In this round I calculated formation energy and mean nearest-neighbour distance for 8 crystals of four elements using the unnamed plane-wave code with PBEsol, and I list the values here.

```
crystal     structure  formation energy (eV/atom)  mean nearest-neighbour distance (Å)
Cr4InAuTe8      F-43m                     −0.1430                                2.704
AlGa2AsP4       P-4m2                     −0.1539                                2.382
ScGe2SbTe5         Cm                     −0.3670                                2.810
LaCrAsS        P4/nmm                     −1.0099                                2.619
Mg2CdHg3O6       C2/m                     −1.2980                                2.022
AlGaAg2O4        R-3m                     −1.6507                                1.990
BaSrNb6O12        R3m                     −2.2963                                2.113
ZrSi2SnO8        P3m1                     −2.3895                                1.736
```

On the whole, a higher formation energy is mostly found in the crystals whose mean nearest-neighbour distance is larger. The trend fails for ScGe2SbTe5 and Cr4InAuTe8. ScGe2SbTe5 leads in mean nearest-neighbour distance, 2.810 Å to 2.704 Å, and yet its formation energy of −0.3670 eV/atom is lower than the −0.1430 eV/atom of Cr4InAuTe8. The 4 crystals that contain oxygen have a mean formation energy of −1.9086 eV/atom, while the others average −0.4184 eV/atom.